## Band gaps in crystals that contain tellurium, computed values

Here you find calculated band gaps for 10 crystals that contain tellurium. The method is HSE06, and the program is VASP 6.6.1. Before these calculations, the structures were relaxed with a different method, PBEsol. The mean atomic mass is taken from the formula. It is not a result of the calculations.

| crystal | band gap (eV) | mean atomic mass (u) |
|---|---|---|
| GeSn3Te2Se2 (Cm) | 0.0 | 105.24 |
| SbTe (P6_3/mmc) | 0.0 | 124.68 |
| InTlTe5 (I-4) | 0.8 | 136.74 |
| RbYTeO (Pmm2) | 0.9 | 79.49 |
| LiIn3Sb2Te2 (P-4m2) | 1.0 | 106.27 |
| CaLuScTe2Se2 (P2/m) | 1.3 | 96.16 |
| Cs2TeI6 (Fm-3m) | 1.8 | 128.31 |
| Cd6TeS5 (P31m) | 2.0 | 80.20 |
| MgZnCd2Te4 (Cm) | 2.0 | 103.11 |
| Ba3Te2Se (P-6m2) | 2.5 | 124.36 |

RbYTeO and Cd6TeS5 have almost the same mean atomic mass, 79.49 u and 80.20 u. Their band gap differs clearly: 0.9 eV for RbYTeO, 2.0 eV for Cd6TeS5. Plot band gap against mean atomic mass for these crystals. The points show no clear pattern.